This table covers 13 films that contain oxygen. It shows ionisation energy, band gap and electron affinity. These were computed with HSE06@PBE, using GPAW. These calculations start from structures relaxed with LDA.

```
crystal	crystal structure	film	ionisation energy (eV)	band gap (eV)	electron affinity (eV)
KLiNb2O6(0001)	–	9 Å, K at the surface	4.513	4.1	0.43
ZrO2(100)	P4_2/nmc	5.3 Å	5.704	4.3	1.39
MgZnO2(11-20)	R-3m	7.4 Å	6.029	2.7	3.33
LiGaO2(11-20)	R-3m	4.3 Å	6.755	3.7	3.02
MgSiO3(001)	Pnma	4.8 Å	7.359	5.2	2.19
LiNbO3(11-20)	R3c	5.1 Å	7.788	5.5	2.29
Si5S2O8(001)	–	9 Å, S at the surface	7.882	4.2	3.67
AlGaO3(100)	C2/m	17.3 Å	8.096	5.2	2.90
ZnCd2Sn3O9(0001)	–	15 Å, Zn at the surface	8.215	3.2	5.00
ZrHfO4(010)	Pc	15.0 Å	8.238	5.4	2.84
SnO2(100)	I4_1/amd	8.0 Å	8.247	3.3	4.95
LiAsO3(11-20)	R-3	9.6 Å	8.824	4.8	4.04
GeO2(0001)	P3_221	5.6 Å	9.332	3.9	5.42
```

The electron affinity ranges from 0.43 eV for KLiNb2O6(0001) to 5.42 eV for GeO2(0001). There is a tendency here. A larger electron affinity mostly means a higher ionisation energy. MgZnO2(11-20) and LiNbO3(11-20) are one exception. The electron affinity of MgZnO2(11-20) is larger (3.33 eV against 2.29 eV). But its ionisation energy is lower (6.029 eV against 7.788 eV). A further exception is Si5S2O8(001) compared with ZrHfO4(010). Si5S2O8(001) has a larger electron affinity (3.67 eV vs. 2.84 eV), but its ionisation energy is lower (7.882 eV vs. 8.238 eV).